**The minimum optical phonon frequency, mean nearest-neighbour distance and maximum zone-centre phonon frequency without LO shift of elemental crystals**

For 9 elemental crystals we list here the minimum optical phonon frequency, mean nearest-neighbour distance and maximum zone-centre phonon frequency without LO shift, which were obtained from calculations with optB86b-vdW, carried out in VASP.

| crystal | min. optical phonon at Γ (cm⁻¹) | mean nearest-neighbour distance (Å) | max. phonon at Γ, no LO shift (cm⁻¹) |
|---|---|---|---|
| S (P3_221) | 134 | 2.0918 | 448 |
| Be (hcp) | 463 | 2.2148 | 686 |
| Pd (hcp) | 66 | 2.7395 | 219 |
| Se (P3_221) | 122 | 2.4566 | 198 |
| Ag (hcp) | 69 | 2.8924 | 171 |
| Sn (I4_1/amd) | 43 | 3.0461 | 129 |
| Pt (hcp) | -25 | 2.7483 | 179 |
| Zr (hcp) | 72 | 3.1662 | 160 |
| C (R-3m) | 21 | 1.4244 | 1574 |

The maximum zone-centre phonon frequencies without LO shift range from 129 cm⁻¹ for Sn up to 1574 cm⁻¹ for C. A tendency can be seen between the two properties, in that a higher maximum zone-centre phonon frequency without LO shift usually comes with a smaller mean nearest-neighbour distance. A departure from this tendency is seen for Be and S. Of the two, Be has the higher maximum zone-centre phonon frequency without LO shift, 686 cm⁻¹ compared with 448 cm⁻¹, whereas its mean nearest-neighbour distance, 2.2148 Å, is larger than the 2.0918 Å of S. Negative values in the phonon table are to be read as imaginary frequencies, which signal that the structure in this form does not correspond to a stable arrangement.